Data on films with (11-20) faces: electron affinity, minimum direct gap and ionisation energy

The values in this table are calculated electron affinity, minimum direct gap and ionisation energy for 7 films with (11-20) faces, obtained with HISS as implemented in the unnamed code. All calculations use crystal structures relaxed previously with r2SCAN.

```
crystal,crystal structure,film,electron affinity (eV),minimum direct gap (eV),ionisation energy (eV)
ZnMoN2(11-20),P6_3/mmc,4.3 Å,3.952,1.18,4.9
PbTe(11-20),NiAs type,9.0 Å,3.801,1.64,5.0
Al3InBAs5(11-20),R3m,5.9 Å,4.436,0.80,5.2
MgZn2N2(11-20),P-3m1,5.0 Å,4.210,1.32,5.5
CuSiAsS(11-20),R3m,7.5 Å,4.577,1.80,6.1
Al3GaP2N2(11-20),P3m1,5.2 Å,3.549,2.72,6.2
GaInF6(11-20),R-3,12.9 Å,5.498,6.73,12.2
```

Of all entries, GaInF6(11-20) has the largest minimum direct gap (6.73 eV) and Al3InBAs5(11-20) the smallest (0.80 eV). The ionisation energy and the minimum direct gap tend to rise together: a higher ionisation energy usually goes with a larger minimum direct gap. The tendency does not hold for Al3InBAs5(11-20) and ZnMoN2(11-20). Although the ionisation energy of Al3InBAs5(11-20), 5.2 eV, is higher than that of ZnMoN2(11-20), 4.9 eV, its minimum direct gap of 0.80 eV is smaller than the 1.18 eV of ZnMoN2(11-20).